# Crystals of space group Cm compared by band gap and density

The table lists band gap and density for 12 crystals of space group Cm, all computed with r2SCAN in the unnamed code.

| crystal | band gap (eV) | density (g/cm³) |
|---|---|---|
| Al5BP6 | 1.584 | 2.43 |
| Al2SiGeO7 | 4.550 | 3.86 |
| MgCd5S6 | 1.890 | 4.33 |
| Al2Ga3InAs4P2 | 1.450 | 4.49 |
| La2SiGeO7 | 4.907 | 4.85 |
| Ga4SbAsP2 | 0.458 | 4.88 |
| Al2GaInSb4 | 0.498 | 4.91 |
| Ga4In2As3P3 | 1.119 | 4.93 |
| GaIn2As2P | 0.575 | 5.20 |
| MgCd2CoO4 | 0.000 | 5.55 |
| In8PN7 | 0.000 | 6.52 |
| Nb2As3P | 0.000 | 6.89 |

The density and the band gap tend to move in opposite directions: higher density, smaller band gap. Compare La2SiGeO7 and Al5BP6: the density of La2SiGeO7 is higher (4.85 g/cm³ against 2.43 g/cm³), while its band gap is larger (4.907 eV against 1.584 eV). Nb2As3P tops the table in density with 6.89 g/cm³, while Al5BP6 sits at the bottom with 2.43 g/cm³.